This table holds calculated values of the change in volume per atom and distance to the site's neighbours for 16 point defects in crystals that contain silver. All calculations used PET-OMat-S and were run in UPET 0.3.1.

\begin{tabular}{lrrrr}
\hline
crystal & crystal structure & defect & change in volume (\%) & mean distance to neighbours (Å) \\
\hline
Al6Co3AgRu2 & P-3m1 & 5.56\% Cd & 1.59 & 2.84 \\
Cs2InAgBr6 & I4/mmm & I-doped, cell of 30 atoms & 1.51 & 2.91 \\
InAg3Au & R3m & 25\% Hg, +1.5\% biaxial strain in the (0001) plane & 0.99 & 2.99 \\
Al2CuAg & P2/m & 25\% Ge, +2.4\% biaxial strain in the (001) plane & 0.95 & 2.82 \\
TiAlCoAg & P4mm & Zr-doped, −3.6\% biaxial strain in the (001) plane, cell of 32 atoms & 0.82 & 2.85 \\
Al5CoAg2 & P-3m1 & Ge-doped, cell of 32 atoms & 0.77 & 2.90 \\
Ag3SBr & R3 & As-doped, cell of 35 atoms & 0.44 & 2.60 \\
La3AgSiS7 & P6\_3 & 7.14\% P & 0.29 & 2.18 \\
ScV2AgO7 & C2 & W-doped, cell of 33 atoms & 0.27 & 1.84 \\
Cu2AgSn & Amm2 & 12.5\% As & -0.10 & 2.89 \\
ZnAg2 & I4/mmm & Li-doped, cell of 27 atoms & -0.25 & 2.83 \\
Ag & P6\_3/mmc & 2.78\% Pt & -0.42 & 2.91 \\
ScAgGe & P-62m & Si-doped, cell of 27 atoms & -0.46 & 2.78 \\
AlAgS2 & I-42d & O-doped, cell of 32 atoms & -1.04 & 2.53 \\
AgGaS2 & I-42d & 12.5\% Pt & -1.08 & 2.41 \\
Li4CuAgBi2 & R3m & 25\% Sn & -2.89 & 3.01 \\
\hline
\end{tabular}

Of all entries, Li4CuAgBi2 with 25% Sn has the largest distance to the site's neighbours (3.01 Å), while W-doped ScV2AgO7 has the smallest (1.84 Å). In this table, the distance to the site's neighbours and the change in volume per atom show no clear relation.